## Band gap, electron affinity, mean nearest-neighbour distance and ionisation energy of films with (11-20) faces

Here are 11 films with (11-20) faces, and for each one we've got the band gap, electron affinity, mean nearest-neighbour distance and ionisation energy, computed with PBEsol using the unnamed plane-wave code.

| crystal | crystal structure | film | band gap (eV) | electron affinity (eV) | mean nearest-neighbour distance (Å) | ionisation energy (eV) |
|---|---|---|---|---|---|---|
| LaY3O6(11-20) | P3m1 | 5.6 Å | 2.7 | 1.374 | 2.181 | 4.032 |
| TaSi3C4(11-20) | P3m1 | 6.3 Å | 0.5 | 4.116 | 1.845 | 4.601 |
| InCuO2(11-20) | P3m1 | 3.4 Å | 0.9 | 4.218 | 1.942 | 5.089 |
| In4As2PN(11-20) | R3m | 8.1 Å | 0.7 | 4.452 | 2.407 | 5.133 |
| Ga4InAs5(11-20) | R3m | 4.1 Å | 1.5 | 3.710 | 2.418 | 5.221 |
| AlGa2In2As5(11-20) | R3m | 4.1 Å | 1.6 | 3.710 | 2.443 | 5.291 |
| Ga2AsN(11-20) | P3m1 | 3.6 Å | 2.1 | 3.278 | 2.040 | 5.338 |
| CdTe(11-20) | wurtzite | 11.5 Å | 1.5 | 3.860 | 2.770 | 5.356 |
| AlGa4P5(11-20) | R3m | 7.7 Å | 1.1 | 4.306 | 2.332 | 5.454 |
| La2MgHfO6(11-20) | R-3 | 5.7 Å | 3.6 | 1.937 | 2.053 | 5.560 |
| MgZnSe2(11-20) | – | 8 Å, Se at the surface | 2.3 | 3.717 | 2.432 | 5.980 |

The largest electron affinity in the table belongs to In4As2PN(11-20), at 4.452 eV, and the smallest to LaY3O6(11-20), at 1.374 eV. Electron affinity and band gap mostly pull in opposite directions in this table. AlGa4P5(11-20) and TaSi3C4(11-20) don't follow the trend. The electron affinity of AlGa4P5(11-20) is 4.306 eV, that of TaSi3C4(11-20) 4.116 eV, yet AlGa4P5(11-20) has the larger band gap: 1.1 eV against 0.5 eV. Averaged over the 3 crystals that contain oxygen, electron affinity comes to 2.510 eV. For all the others it's 3.894 eV.